## Films with (311) faces: surface energy and mean nearest-neighbour distance

I calculated the surface energy and mean nearest-neighbour distance of 7 films with (311) faces with PET-OMat-S, using UPET 0.3.1, and the values are collected in the table below.

```
crystal     crystal structure    film  surface energy (J/m²)  mean nearest-neighbour distance (Å)
Na2Te(311)       antifluorite   8.7 Å                    0.4                               2.9548
Ag(311)                   fcc  12.5 Å                    0.8                               2.8819
LiAl3(311)         Cu3Au type  12.1 Å                    0.9                               2.7743
Mg2Ge(311)       antifluorite   5.8 Å                    1.0                               2.5812
Mg2Si(311)       antifluorite  11.4 Å                    1.1                               2.6359
MnNi3(311)         Cu3Au type   6.3 Å                    2.5                               2.4198
V(311)                    bcc   6.8 Å                    2.6                               2.4091
```

There is a loose tendency for crystals with a larger mean nearest-neighbour distance to have a lower surface energy. An exception I noticed is Mg2Si(311): its mean nearest-neighbour distance of 2.6359 Å is above the 2.5812 Å of Mg2Ge(311), but its surface energy, 1.1 J/m², is higher than the 1.0 J/m² I get for Mg2Ge(311). Of all the crystals here, V(311) has the highest surface energy, 2.6 J/m², and Na2Te(311) the lowest surface energy, 0.4 J/m².